Below are density, formation energy and volume per atom for 8 crystals of space group P4/mmm that contain platinum. The values come from SevenNet-0 calculations run in SevenNet. The mean atomic mass is not a calculated result. It follows from the formula.

| crystal | density (g/cm³) | mean atomic mass (u) | formation energy (eV/atom) | volume per atom (Å³) |
|---|---|---|---|---|
| Mn6PtRuN2 | 9.5 | 65 | −0.23 | 11.481 |
| Fe5CoNiPt | 10.1 | 74 | −0.07 | 12.127 |
| Fe2NiPt | 12.0 | 91 | −0.10 | 12.594 |
| Mn5Ni4Pt | 9.0 | 70 | −0.11 | 13.037 |
| NiCu4Ag2Pt | 11.0 | 90 | 0.06 | 13.685 |
| NiPt2W | 18.1 | 158 | −0.26 | 14.525 |
| NiPt6Ge | 18.0 | 163 | −0.17 | 15.010 |
| PdPtW6 | 18.3 | 176 | −0.04 | 15.927 |

Mean atomic mass and volume per atom tend to rise together. A higher mean atomic mass usually comes with a larger volume per atom. Against the trend, Fe5CoNiPt has a higher mean atomic mass than Mn5Ni4Pt, 74 u against 70 u, and a volume per atom that is smaller, 12.127 Å³ against 13.037 Å³. 15.927 Å³ for PdPtW6 is the largest volume per atom listed. The smallest is 11.481 Å³, for Mn6PtRuN2.